Table of elastic constant C33 and maximum zone-centre phonon frequency without LO shift for crystals of space group R-3m

The table lists the elastic constant C33 and maximum zone-centre phonon frequency without LO shift of 8 crystals of space group R-3m, calculated with PET-OMat-S in UPET 0.3.1.

| crystal | C33 (GPa) | max. phonon at Γ, no LO shift (cm⁻¹) |
|---|---|---|
| Ta4NbC5 | 493.1 | 638.3 |
| Al2Cu3Ru3 | 337.2 | 298.2 |
| Ru6SiGe | 319.4 | 389.0 |
| CoRuMo4 | 306.4 | 230.8 |
| CoCu2Ag | 211.0 | 251.9 |
| Cu2SbBr | 101.6 | 165.2 |
| KAsS2 | 83.0 | 269.5 |
| NaInTe2 | 42.7 | 156.7 |

Sorted by maximum zone-centre phonon frequency without LO shift, the crystals fall roughly into the same order by elastic constant C33. A higher maximum zone-centre phonon frequency without LO shift usually comes with a higher elastic constant C33. The tendency does not hold for KAsS2 and CoRuMo4. The maximum zone-centre phonon frequency without LO shift of KAsS2, 269.5 cm⁻¹, is higher than that of CoRuMo4, 230.8 cm⁻¹, but its elastic constant C33, 83.0 GPa, is lower than the 306.4 GPa of CoRuMo4.